### Calculated values of minimum direct gaps across crystals that contain cadmium

For 17 crystals that contain cadmium, the minimum direct gaps were calculated with r2SCAN using VASP, and the results are collected in the table below. Before these calculations, all structures had been relaxed with PBEsol. The mean atomic mass in the table is not a calculated result but follows directly from the chemical formula.

| crystal | minimum direct gap (eV) | mean atomic mass (u) |
|---|---|---|
| Cd2Hg2Te2SeS (Pmm2) | 0.15 | 124.0 |
| KCdAs (P4/nmm) | 0.70 | 75.5 |
| Zn2Ga2CdO6 (R3m) | 0.70 | 43.5 |
| MgCd3S4 (Cmmm) | 0.73 | 61.2 |
| SrCdO2 (P4/mmm) | 0.89 | 58.0 |
| Zn2CdHgS4 (P3m1) | 1.20 | 71.5 |
| CdSnH2O4 (Pm) | 1.66 | 37.1 |
| Mg2ZnCdS4 (C2/m) | 1.86 | 44.3 |
| Be2Cd5S7 (R3m) | 1.87 | 57.5 |
| ZnBe2CdO4 (Pm) | 2.00 | 32.5 |
| CaCdO2 (P-4m2) | 2.07 | 46.1 |
| Zn3CdS4 (P3m1) | 2.17 | 54.6 |
| Cd2SiSnO6 (R3) | 2.35 | 46.8 |
| MgGa4CdO8 (F-43m) | 2.92 | 38.8 |
| TiCdH2O4 (Pm) | 2.98 | 28.3 |
| MgAlGa3CdO8 (R3m) | 3.18 | 35.8 |
| LiCdPO4 (Pnma) | 4.04 | 30.6 |

LiCdPO4 tops the table for minimum direct gap with 4.04 eV, while Cd2Hg2Te2SeS comes last with 0.15 eV. Crystals with a larger minimum direct gap generally have a lower mean atomic mass, although the trend is not without exceptions. For Be2Cd5S7 and Zn2Ga2CdO6 the pattern is reversed: Be2Cd5S7 has the larger minimum direct gap (1.87 eV vs 0.70 eV) but the higher mean atomic mass (57.5 u vs 43.5 u). For the 10 entries that contain oxygen, the mean minimum direct gap comes to 2.28 eV. For all other entries it is 1.24 eV.